### Results for crystals of two elements: minimum direct gaps

For 15 crystals of two elements, the minimum direct gaps were calculated with RPBE+D3, using GPAW. The results are given in the table below. The structures entering these calculations were taken from an earlier relaxation with PBE. The mean atomic mass is not a result of the calculations, but follows directly from the formula.

| crystal | minimum direct gap (eV) | mean atomic mass (u) |
|---|---|---|
| SiO2 (P3_221) | 6.2 | 20 |
| Si3N4 (P31c) | 4.8 | 20 |
| Al2O3 (C2/m) | 4.7 | 20 |
| SiC (zinc blende) | 4.5 | 20 |
| Si3N4 (P6_3/m) | 4.5 | 20 |
| MgS (wurtzite) | 3.5 | 28 |
| Al2S3 (P6_1) | 3.4 | 30 |
| SiC (P3m1) | 3.1 | 20 |
| NaO (P-62m) | 2.4 | 19 |
| ZnS (wurtzite) | 2.2 | 49 |
| Ge3N4 (P6_3/m) | 1.9 | 39 |
| CdS (wurtzite) | 1.3 | 72 |
| ZnTe (zinc blende) | 1.2 | 96 |
| CdTe (zinc blende) | 0.8 | 120 |
| In2O3 (C2/m) | 0.8 | 56 |

Averaged over the 5 crystals that contain silicon, the minimum direct gap is 4.6 eV. For the remaining crystals the mean is 2.2 eV. As a general tendency, the minimum direct gap is smaller where the mean atomic mass is higher. The tendency does not hold for every pair. For SiO2, the mean atomic mass is higher than for NaO (20 u and 19 u), but the minimum direct gap is larger (6.2 eV and 2.4 eV). Similarly, MgS and SiC (P3m1) do not conform. The mean atomic mass of MgS, 28 u, is higher than the 20 u of SiC (P3m1). Even so, the minimum direct gap of MgS (3.5 eV) is larger than that of SiC (P3m1) (3.1 eV).